Listed below are 15 crystals that contain nitrogen together with their density, volume per atom and formation energy. These quantities were computed with PBE, and the calculations were run in Quantum ESPRESSO 7.5. The mean atomic mass given in the table is not a result of the calculations. It follows directly from the chemical formula.

```
crystal   structure  density (g/cm³)  mean atomic mass (u)  volume per atom (Å³)  formation energy (eV/atom)
SrCa2SbN     P4/mmm            4.059                    61                  24.8                      -1.031
ScInAsN        P3m1            4.958                    62                  20.8                      -0.569
YGaN2          P3m1            5.120                    47                  15.1                      -0.817
ZnGeN2         P3m1            5.769                    42                  11.9                       0.012
GaInN2          R3m            6.337                    53                  13.9                      -0.102
Ti4Mo2CN      P-3m1            6.356                    51                  13.4                      -0.611
La3InN        Pm-3m            6.660                   109                  27.2                      -0.875
Y3In2N5        Immm            6.701                    57                  14.0                      -0.921
Zr5CN4         I4/m            7.071                    52                  12.3                      -1.626
HfTiVN3        P3m1            8.785                    53                  10.1                      -1.450
TaNb5N6          Cm            9.419                    61                  10.7                      -1.134
HfNb3N4        Imm2            9.724                    64                  11.0                      -1.266
ZrHfN2        P-3m1           10.359                    74                  11.9                      -1.709
TiWN2          R-3m           10.897                    65                   9.9                      -0.810
ZrWN2          Imm2           11.197                    76                  11.2                      -0.951
```

The values of the density span the interval between 4.059 g/cm³, found for SrCa2SbN, and 11.197 g/cm³, found for ZrWN2. Crystals with a larger volume per atom generally have a lower density, although the relation is not strict. One deviation concerns Y3In2N5 and ZnGeN2. The volume per atom is larger for Y3In2N5, at 14.0 Å³ against 11.9 Å³, but the density of Y3In2N5, 6.701 g/cm³, is higher than that of ZnGeN2, 5.769 g/cm³. That Y3In2N5 is denser than ZnGeN2 while having the larger volume per atom is explained by the masses of the atoms: on average 57 u in Y3In2N5 and 42 u in ZnGeN2. Density depends only on mean atomic mass and volume per atom, and here the mass prevails. Taken as a group, the 3 crystals that contain hafnium reach a mean density of 9.623 g/cm³. The mean for the rest of the table is 7.045 g/cm³.